### Single layers: band gap, electron affinity and ionisation energy

The table below lists the band gap, electron affinity and ionisation energy of 11 single layers. All values were calculated with PBE+D3 in Quantum ESPRESSO 7.5. The atomic positions and cell shapes came from an earlier relaxation with PBE+D3(BJ).

| crystal | band gap (eV) | electron affinity (eV) | ionisation energy (eV) |
|---|---|---|---|
| MgZnCl4 | 4.58 | 3.3 | 7.903 |
| LiBiCl4 | 2.92 | 4.6 | 7.471 |
| SbBr3 | 2.48 | 4.2 | 6.664 |
| LaIO | 3.46 | 3.1 | 6.538 |
| BiSbI6 | 2.31 | 3.9 | 6.202 |
| InSe | 1.62 | 4.4 | 5.995 |
| SnSe2 | 0.76 | 5.2 | 5.959 |
| Bi2Se3 | 0.95 | 5.0 | 5.945 |
| BiSbTeSe2 | 0.90 | 4.7 | 5.578 |
| Sb2TeSe2 | 0.85 | 4.6 | 5.415 |
| BiSbTe3 | 0.83 | 4.2 | 5.044 |

When the crystals were compared, those with a larger electron affinity mostly had a smaller band gap. LiBiCl4 and BiSbTe3 went against this. With 4.6 eV, LiBiCl4 had a larger electron affinity than BiSbTe3, which had 4.2 eV. Even so, the band gap of LiBiCl4, 2.92 eV, was larger than that of BiSbTe3, 0.83 eV. Bi2Se3 and Sb2TeSe2 likewise went against the tendency. In our results Bi2Se3 showed the larger electron affinity (5.0 eV versus 4.6 eV) together with a larger band gap (0.95 eV versus 0.85 eV). For the 5 crystals that contain selenium, the mean electron affinity came to 4.8 eV, compared with 3.9 eV for all the others. Of all the crystals in the table, SnSe2 had the largest electron affinity (5.2 eV), and LaIO had the smallest electron affinity (3.1 eV).